The following table contains the mean nearest-neighbour distance and formation energy of 8 crystals that contain cobalt. None of the values are measured. They were obtained from calculations with SevenNet-l3i5 in SevenNet. The mean atomic mass is not a result of the calculations. It follows directly from the chemical formula.

```
crystal        structure  mean nearest-neighbour distance (Å)  formation energy (eV/atom)  mean atomic mass (u)
Co4SiGe           Pmc2_1                                 2.34                      −0.334                 56.07
FeCoNi6             R-3m                                 2.41                       0.050                 58.37
AlCo6Mo            P-6m2                                 2.49                      −0.165                 59.57
CoNi2Pd            F-43m                                 2.51                       0.158                 70.68
AlFe2Co4Si        P4/nmm                                 2.43                      −0.410                 50.31
TiAlCo      half-Heusler                                 2.54                       0.220                 44.59
CoRu2Sn         P4_2/mmc                                 2.63                       0.144                 94.95
HfCoNiSi2           Cccm                                 2.37                      −0.778                 70.46
```

The values of formation energy span the interval between HfCoNiSi2, at −0.778 eV/atom, and TiAlCo, at 0.220 eV/atom. A larger mean nearest-neighbour distance usually goes together with a higher formation energy in this table.

The comparison of AlCo6Mo with FeCoNi6 runs against this pattern. Although AlCo6Mo has a larger mean nearest-neighbour distance (2.49 Å versus 2.41 Å), its formation energy of −0.165 eV/atom is lower than that of FeCoNi6 (0.050 eV/atom). If the table is divided into the 3 crystals that contain silicon and the others, the mean formation energy of the two groups is −0.507 eV/atom and 0.081 eV/atom respectively.